The table below lists the band gap and ionisation energy of 7 films that contain silicon, calculated with PBE in Quantum ESPRESSO. Prior to these calculations, the structures had been relaxed with PBEsol.

| crystal | crystal structure | film | band gap (eV) | ionisation energy (eV) |
|---|---|---|---|---|
| Si3GeSn2(100) | I-4m2 | 8.3 Å, H-capped | 0.885 | 4.50 |
| Si2Ge(110) | C2/m | 11.1 Å, H-capped | 1.214 | 4.79 |
| SiGe(100) | Pmma | 7.9 Å, H-capped | 1.280 | 4.60 |
| SiC(110) | zinc blende | 12.3 Å, H-capped | 1.813 | 5.09 |
| Si3N4(0001) | P6_3/m | 5.8 Å | 2.311 | 6.19 |
| Si2SO3(0001) | – | 7 Å, S at the surface | 2.937 | 7.15 |
| Y2Si2O7(010) | P2_1/c | 16.2 Å | 4.320 | 6.54 |

Crystals with a larger band gap tend to have a higher ionisation energy as well, although the relation is not strict. Against this tendency, SiGe(100) has a larger band gap than Si2Ge(110) (1.280 eV and 1.214 eV) but a lower ionisation energy (4.60 eV and 4.79 eV). Among the entries, Si2SO3(0001) has the highest ionisation energy, at 7.15 eV, and Si3GeSn2(100) has the lowest ionisation energy, at 4.50 eV.